## Calculated mean nearest-neighbour distance and density of crystals of space group P3m1

We calculated the mean nearest-neighbour distance and density of 8 crystals of space group P3m1 with PBE, using CP2K, and the results are listed below. The mean atomic mass column is not computed by the method. It is fixed by the formula of each crystal.

```
crystal,mean nearest-neighbour distance (Å),mean atomic mass (u),density (g/cm³)
CaZnO2,2.08,34,3.739
Ga2CO,1.99,42,5.379
Zn4SeS3,2.38,55,4.300
ZnCd2HgS4,2.50,77,5.171
Si7GeSnC7,1.94,30,4.014
Al2InN3,1.94,35,4.694
HfNbCN,2.24,74,10.712
CdGeAsN,2.12,68,5.599
```

Crystals with a higher density tend to have a higher mean atomic mass as well, though not in every case. Not every pair follows this. For CdGeAsN the density is 5.599 g/cm³ and the mean atomic mass is 68 u. For ZnCd2HgS4 they are 5.171 g/cm³ and 77 u. So the higher density here comes with the lower mean atomic mass. Why is ZnCd2HgS4 less dense than CdGeAsN when its atoms are heavier? The answer lies entirely in the volume. Each atom in ZnCd2HgS4 takes up 24.8 Å³, in CdGeAsN only 20.3 Å³. Crystals that contain nitrogen (3 of them) have a mean density of 7.002 g/cm³, whereas the other crystals average 4.521 g/cm³. These results say nothing about whether each crystal can be made. A few of them exist only on paper.